Here are 6 films with (11-20) faces, each with its ionisation energy, minimum direct gap and electron affinity as calculated by PBEsol+D3. The calculations were run in SIESTA 5.4.2. The crystal structures used here had been relaxed beforehand with a different method, r2SCAN.

| crystal | crystal structure | film | ionisation energy (eV) | minimum direct gap (eV) | electron affinity (eV) |
|---|---|---|---|---|---|
| KBrO3(11-20) | R3m | 8.9 Å | 6.5 | 4.2 | 2.336 |
| In2AsP(11-20) | R3m | 4.2 Å | 5.3 | 2.0 | 3.485 |
| Zn3Hg2SeS4(11-20) | R3m | 7.9 Å | 5.9 | 1.7 | 4.226 |
| Mg2Cd3Te5(11-20) | R3m | 6.9 Å | 5.5 | 2.0 | 3.492 |
| GaInAs2(11-20) | R3m | 6.2 Å | 5.0 | 0.7 | 4.551 |
| MgCdAsCl(11-20) | P3m1 | 4.4 Å | 5.4 | 1.6 | 3.974 |

Crystals with a larger minimum direct gap tend to have a smaller electron affinity. The tendency does not hold everywhere. Compared with MgCdAsCl(11-20), Zn3Hg2SeS4(11-20) has a larger minimum direct gap (1.7 eV against 1.6 eV) but a larger electron affinity (4.226 eV against 3.974 eV).